Calculations with PBEsol in the unnamed code were carried out for 9 point defects in crystals that contain antimony, and the resulting change in volume per atom and distance to the site's neighbours are collected in the table.

```
crystal,crystal structure,defect,change in volume (%),mean distance to neighbours (Å)
AlSb,zinc blende,"As-doped, cell of 54 atoms",0.46,2.772
InSb,zinc blende,"Co-doped, cell of 32 atoms",-2.75,2.483
EuZn2Sb2,P-3m1,"Cu-doped, −2% biaxial strain in the (0001) plane, cell of 30 atoms",-0.25,2.635
CdSbO3,R3,"In-doped, cell of 40 atoms",-0.04,2.181
Na2BiSbO4,C2,"F-doped, cell of 32 atoms",-0.47,2.348
GaInSb2,R3m,"Pb-doped, cell of 32 atoms",1.30,2.909
ZnSnSb2,I-42d,"Ge-doped, cell of 40 atoms",-0.94,2.678
Ga6Sb3As2P,Cm,"Te-doped, cell of 24 atoms",1.29,2.721
AlGaInSb3,Cm,"Se-doped, cell of 36 atoms",0.16,2.686
```

The largest distance to the site's neighbours in the table is found for Pb-doped GaInSb2 (2.909 Å), and the smallest distance to the site's neighbours for In-doped CdSbO3 (2.181 Å). Where a crystal has a larger change in volume per atom than another, its distance to the site's neighbours is in most cases larger as well. Exceptions exist, such as In-doped CdSbO3 compared with Ge-doped ZnSnSb2. The change in volume per atom of In-doped CdSbO3 (-0.04 %) is larger than that of Ge-doped ZnSnSb2 (-0.94 %), but its distance to the site's neighbours (2.181 Å) is smaller than 2.678 Å. A mean distance to the site's neighbours of 2.772 Å is obtained for the 3 crystals that contain gallium, compared with 2.516 Å for the others.